Table of density and static permittivity for crystals that contain barium

Listed below are 8 crystals that contain barium. Their density and static permittivity were calculated in VASP 6.6.1 with PBE.

| crystal | structure | density (g/cm³) | static relative permittivity |
|---|---|---|---|
| Ba4SeS3 | Pm-3m | 4.40 | 15.87 |
| BaH2 | fluorite | 3.60 | 11.20 |
| BaTiO3 | R3m | 5.72 | 31.47 |
| Ba4ZrHfSn2O12 | I4/mmm | 6.98 | 30.91 |
| BaNa2MgP2O8 | P-3 | 3.76 | 11.06 |
| Ba3Zr2TiO9 | P-3m1 | 6.06 | 158.08 |
| BaSrTe2 | P4/mmm | 4.84 | 13.43 |
| BaCaSO | R3m | 4.09 | 22.41 |

Density ranges from 3.60 g/cm³ for BaH2 to 6.98 g/cm³ for Ba4ZrHfSn2O12. Where static permittivity is higher, density is mostly higher as well. Against the trend, BaCaSO has a higher static permittivity than BaSrTe2, 22.41 against 13.43, while its density of 4.09 g/cm³ is lower than the 4.84 g/cm³ of BaSrTe2. Mean density: 5.32 g/cm³ for the 5 crystals that contain oxygen, 4.28 g/cm³ for the rest.